r2SCAN+SOC calculations in the unnamed code gave the work function and density of states near the Fermi level listed here for 10 films that contain indium. The crystal structures had been relaxed with PBEsol beforehand.

```
crystal,crystal structure,film,work function (eV),DOS within 0.2 eV of the Fermi level (states/eV per atom)
Th3In4Hg2(11-20),–,"7 Å, In at the surface",4.0,0.94
InCuO2(11-20),P3m1,5.1 Å,4.7,0.51
MgAl3In2(010),–,"7 Å, In at the surface",3.8,0.42
In4CuAg(110),Cmme,9.4 Å,4.1,0.40
In2Cu3Au9Sn4(110),–,"8 Å, Sn at the surface",4.5,0.40
In2CuAu3(110),–,"8 Å, In at the surface",4.5,0.38
RbIn2Au4(101),I4/mcm,9.1 Å,3.4,0.36
InSb(100),I-4m2,8.7 Å,4.4,0.35
Ga4In2Cu3Au9(110),–,"8 Å, Ga at the surface",4.7,0.34
GaInTe2(11-20),R-3m,6.3 Å,4.4,0.25
```

Crystals that contain copper, 5 in all, averaged 4.5 eV in work function, against 4.0 eV for the remaining ones. In this set, work function and density of states near the Fermi level appeared unrelated.